## The maximum gap near the Fermi level and maximum atomic spin moment of selenium-doped crystals

For 14 selenium-doped crystals, we calculated the maximum gap near the Fermi level and maximum atomic spin moment with PBEsol in GPAW, and the results are listed in the table.

```
crystal     crystal structure                                                               defect  max. gap near the Fermi level (eV)  max. spin moment of an atom (μB)
CaF2                 fluorite                                           Se-doped, cell of 24 atoms                                4.62                               0.3
NaClO3                 P2_1/m                                           Se-doped, cell of 30 atoms                                4.24                               0.2
Li2BrCl                  Imma                                           Se-doped, cell of 32 atoms                                3.93                               0.3
CsBr                CsCl type                                           Se-doped, cell of 32 atoms                                3.52                               0.3
Ba2HF3                    R3m                                           Se-doped, cell of 24 atoms                                3.40                               0.2
Cs2IBr                 I4/mmm  Se-doped, −0.8% biaxial strain in the (001) plane, cell of 32 atoms                                3.25                               0.3
BN                          –                                    Se-doped, sheet, cell of 32 atoms                                2.74                               0.0
SiN2                     Pa-3                                           Se-doped, cell of 24 atoms                                2.59                               0.2
ZrNCl                       –                                    Se-doped, sheet, cell of 24 atoms                                1.59                               0.2
CsICl2                   R-3m                                           Se-doped, cell of 32 atoms                                1.51                               0.3
CuCSN                  P6_3mc                                           Se-doped, cell of 32 atoms                                1.06                               0.2
Rb2AgMoCl6              Fm-3m                                           Se-doped, cell of 30 atoms                                0.59                               2.3
Cs2ReCl6                Fm-3m                                           Se-doped, cell of 36 atoms                                0.52                               2.1
GaAgTe2                 I-42d                                           Se-doped, cell of 32 atoms                                0.20                               0.2
```

The maximum gap near the Fermi level runs from 0.20 eV for Se-doped GaAgTe2 up to 4.62 eV for Se-doped CaF2. Knowing the maximum gap near the Fermi level of a crystal here tells you little about its maximum atomic spin moment. If we split the table, the 3 crystals that contain bromine average 3.57 eV in maximum gap near the Fermi level, and the rest average 2.10 eV.